**Results for crystals with the rock-salt structure: density, density of states near the Fermi level, lattice parameter a and Fermi velocity**

The table covers 8 crystals with the rock-salt structure. Their density, density of states near the Fermi level, lattice parameter a and Fermi velocity were obtained from calculations with PW91 in GPAW.

| crystal | density (g/cm³) | DOS within 0.2 eV of the Fermi level (states/eV per atom) | a (Å) | mean Fermi velocity (×10⁵ m/s) |
|---|---|---|---|---|
| LaTe | 6.5 | 0.727 | 6.48 | 6.2 |
| CeTe | 6.9 | 4.298 | 6.36 | 0.9 |
| LaSe | 6.4 | 0.636 | 6.10 | 6.5 |
| LaS | 5.6 | 0.584 | 5.88 | 6.8 |
| SnAs | 6.6 | 0.329 | 5.80 | 14.5 |
| YSe | 5.8 | 0.520 | 5.76 | 8.1 |
| ZnSe | 6.2 | 0.285 | 5.36 | 4.8 |
| GaP | 4.8 | 0.564 | 5.18 | 8.0 |

CeTe has the highest density of states near the Fermi level in the table (4.298 states/eV per atom), and ZnSe has the lowest density of states near the Fermi level (0.285 states/eV per atom). Crystals with a larger lattice parameter a tend to have a higher density of states near the Fermi level as well. The trend does not hold for SnAs compared with GaP. With a lattice parameter a of 5.80 Å against 5.18 Å, SnAs still has the lower density of states near the Fermi level, 0.329 states/eV per atom against 0.564 states/eV per atom. Replacing one element by the next one down its group raises the density of states near the Fermi level each time: LaS 0.584 states/eV per atom, LaSe 0.636 states/eV per atom, LaTe 0.727 states/eV per atom.